For 20 gallium vacancies, we collect here the maximum shift of a host atom, outward shift of the neighbours and maximum gap near the Fermi level as calculated with PBE using GPAW.

```
crystal     crystal structure                                                            defect  max. shift of a host atom (Å)  mean outward shift of neighbours (Å)  max. gap near the Fermi level (eV)
Ga2SeS                      –  Ga vacancy (next to 1 Ga, 2 S and 1 Se), sheet, cell of 35 atoms                            1.3                                 -0.25                                1.80
Ga2CdS4                   I-4                        Ga vacancy (site 2 of 2), cell of 34 atoms                            0.1                                  0.01                                1.60
AlGa5Se6                    –                 Ga vacancy (site 3 of 3), sheet, cell of 35 atoms                            2.3                                 -0.68                                1.57
GaInS2                      –                               Ga vacancy, sheet, cell of 35 atoms                            1.3                                 -0.56                                1.40
GaInSe2                     –                               Ga vacancy, sheet, cell of 31 atoms                            1.2                                 -0.61                                1.16
Ga2TeSe                     –                 Ga vacancy (site 2 of 6), sheet, cell of 35 atoms                            1.1                                 -0.15                                1.10
GaTe                        –                 Ga vacancy (site 3 of 3), sheet, cell of 35 atoms                            0.6                                  0.25                                1.05
GaAlAs2                    C2                        Ga vacancy (site 2 of 2), cell of 35 atoms                            0.3                                 -0.24                                0.87
GaSe                        –                               Ga vacancy, sheet, cell of 35 atoms                            1.2                                 -0.63                                0.86
AlGaS3                   C2/m                                      Ga vacancy, cell of 29 atoms                            0.7                                 -0.06                                0.85
AlGa3S6                    Cm                        Ga vacancy (site 3 of 3), cell of 29 atoms                            1.0                                 -0.10                                0.78
GaInTe2                     –                 Ga vacancy (site 2 of 2), sheet, cell of 35 atoms                            1.2                                 -0.62                                0.74
AlGaCu2S4               P-3m1                                      Ga vacancy, cell of 31 atoms                            0.4                                  0.03                                0.73
MnGa2S4                   I-4                        Ga vacancy (site 1 of 2), cell of 34 atoms                            0.1                                  0.11                                0.64
AlGa2As3                 P3m1                        Ga vacancy (site 1 of 2), cell of 23 atoms                            0.3                                 -0.20                                0.55
AlGa4As5                   Cm                        Ga vacancy (site 1 of 4), cell of 29 atoms                            0.3                                 -0.23                                0.51
Ga2CdTe4                  I-4                        Ga vacancy (site 2 of 2), cell of 34 atoms                            0.8                                 -0.55                                0.47
GaInS3                    R32                                      Ga vacancy, cell of 29 atoms                            0.1                                  0.01                                0.44
Ga2Cu2Se3S                 C2                                      Ga vacancy, cell of 31 atoms                            0.2                                 -0.10                                0.37
Ga3AlAs4                 P3m1                        Ga vacancy (site 1 of 3), cell of 31 atoms                            0.3                                 -0.19                                0.31
```

The largest outward shift of the neighbours in the table belongs to the Ga vacancy in GaTe (0.25 Å), and the smallest to the Ga vacancy in AlGa5Se6 (-0.68 Å). Looking down the table, the crystals with a larger outward shift of the neighbours mostly show a smaller maximum shift of a host atom.

Not every crystal follows this pattern. Compare the Ga vacancy in GaTe and the Ga vacancy in Ga2Cu2Se3S, whose outward shift of the neighbours values are 0.25 Å and -0.10 Å, respectively. Although the outward shift of the neighbours of the Ga vacancy in GaTe is larger, its maximum shift of a host atom (0.6 Å) is larger than that of the Ga vacancy in Ga2Cu2Se3S (0.2 Å). On average, the outward shift of the neighbours comes to -0.45 Å for the 4 crystals that contain indium and to -0.19 Å for the others.